Computed elastic constant C44, elastic constant C33 and maximum zone-centre phonon frequency without LO shift in crystals of two elements

The values in this table were calculated, not taken from elsewhere: elastic constant C44, elastic constant C33 and maximum zone-centre phonon frequency without LO shift for 8 crystals of two elements, from PET-MAD-S 1.6 runs in UPET.

| crystal | C44 (GPa) | C33 (GPa) | max. phonon at Γ, no LO shift (cm⁻¹) |
|---|---|---|---|
| BN (wurtzite) | 316 | 1022 | 1144 |
| Al3Mo2 (I4/mmm) | 82 | 315 | 373 |
| AlP (wurtzite) | 40 | 176 | 436 |
| GaCu2 (I4/mmm) | 84 | 164 | 204 |
| Nb7Mo (I4/mmm) | 13 | 159 | 197 |
| Si3P4 (P31c) | 32 | 130 | 532 |
| ThCd3 (P6_3/mmc) | 17 | 121 | 144 |
| InPb2 (I4/mmm) | 9 | 61 | 72 |

Crystals with a higher maximum zone-centre phonon frequency without LO shift mostly had a higher elastic constant C33 as well. This did not hold for Si3P4 compared with Al3Mo2. With a higher maximum zone-centre phonon frequency without LO shift of 532 cm⁻¹ against 373 cm⁻¹, Si3P4 still had a lower elastic constant C33, 130 GPa against 315 GPa. In terms of maximum zone-centre phonon frequency without LO shift, BN was at the top with 1144 cm⁻¹ and InPb2 at the bottom with 72 cm⁻¹.